Computed values for point defects in crystals that contain oxygen: defect formation energy, outward shift of the neighbours and maximum shift of a host atom

Calculations with SevenNet-l3i5 in SevenNet 0.13.0 give the defect formation energy, outward shift of the neighbours and maximum shift of a host atom of the 15 point defects in crystals that contain oxygen listed in the table below.

```
crystal,crystal structure,defect,defect formation energy (eV),mean outward shift of neighbours (Å),max. shift of a host atom (Å)
Zr3HfO8,I-42m,"Zr vacancy (8-fold site), cell of 23 atoms",15.58,0.20,0.32
ScInO3,R-3,"Sc vacancy, cell of 39 atoms",12.15,0.20,0.22
SiO2,C2/c,"O vacancy (site 3 of 5), cell of 23 atoms",6.50,-0.17,0.17
ZrHf3O8,Amm2,"O vacancy (site 5 of 6), cell of 23 atoms",6.33,-0.06,0.11
Sr2TiTaO6,P4/mmm,"O vacancy (next to 1 Ta and 1 Ti), cell of 29 atoms",6.00,-0.12,0.19
Li2SiO3,Cmc2_1,"O vacancy (4-fold site), cell of 35 atoms",5.96,-0.23,0.34
TiSi2O6,C222,"O vacancy (next to 2 Si), cell of 35 atoms",5.72,-0.32,0.36
K2TaNbO6,P4mm,"O vacancy (next to 1 Nb), cell of 29 atoms",5.25,0.19,0.19
SiGeO4,Pmmm,"O vacancy (next to 1 Ge and 2 Si), cell of 35 atoms",4.40,-0.17,0.75
SiGeSn2O8,C2/m,"O vacancy (next to 1 Ge, 1 Si and 1 Sn), cell of 35 atoms",3.60,-0.09,0.78
MgO,wurtzite,"Mg vacancy, cell of 47 atoms",3.05,0.30,0.51
Mg5ZnO6,Cmmm,"Zn-on-Mg antisite (site 2 of 3), cell of 24 atoms",2.79,0.03,0.03
Na7Al3O8,P-1,"Na vacancy (site 7 of 7), cell of 35 atoms",2.61,0.20,0.26
LiInO,P4/mmm,"In-on-Li antisite, cell of 24 atoms",1.32,0.02,0.05
ZnGaTlO4,R3m,"Ga-on-Tl antisite, cell of 28 atoms",-2.44,-0.20,0.21
```

One looks in vain here for a clear link between the maximum shift of a host atom and the outward shift of the neighbours.